### Band gap, electron affinity and ionisation energy in films with (001) faces

Calculations with PBEsol in the unnamed code gave the band gap, electron affinity and ionisation energy of 12 films with (001) faces. The table shows the results.

| crystal | crystal structure | film | band gap (eV) | electron affinity (eV) | ionisation energy (eV) |
|---|---|---|---|---|---|
| NiWO4(001) | P2/c | 7.3 Å | 0.29 | 5.973 | 6.3 |
| CdO(001) | P4_2/mnm | 7.2 Å | 0.63 | 5.284 | 5.9 |
| ZnMoO4(001) | P2/c | 9.7 Å | 2.69 | 5.043 | 7.7 |
| Hf2SeO3(001) | – | 10 Å, Se at the surface | 2.24 | 4.358 | 6.6 |
| Bi2Se3(001) | Pnma | 11.4 Å | 1.09 | 4.341 | 5.4 |
| ThS2(001) | Pnma | 8.6 Å | 2.84 | 3.878 | 6.7 |
| BaTiS4(001) | C2/c | 5.6 Å | 1.44 | 3.647 | 5.1 |
| TaAlO4(001) | C2/m | 12.3 Å | 3.90 | 2.991 | 6.9 |
| Th2CeO6(001) | Immm | 11.7 Å | 1.79 | 2.746 | 4.5 |
| NaMgF3(001) | Pnma | 8.0 Å | 5.81 | 2.162 | 8.0 |
| MgH2(001) | rutile | 9.0 Å | 3.25 | 2.153 | 5.4 |
| Li2HIO(001) | Pnma | 6.5 Å | 4.01 | 2.006 | 6.0 |

There is an inverse trend between the electron affinity and the band gap. Crystals with a larger electron affinity mostly show a smaller band gap. An exception is ZnMoO4(001). Its electron affinity of 5.043 eV is larger than the 3.647 eV of BaTiS4(001). Its band gap of 2.69 eV is larger than the 1.44 eV of BaTiS4(001). NaMgF3(001) and MgH2(001) have nearly the same electron affinity, 2.162 eV and 2.153 eV. Their band gap differs clearly: 5.81 eV against 3.25 eV. NiWO4(001) has the largest electron affinity in the table, 5.973 eV. Li2HIO(001) has the smallest, 2.006 eV.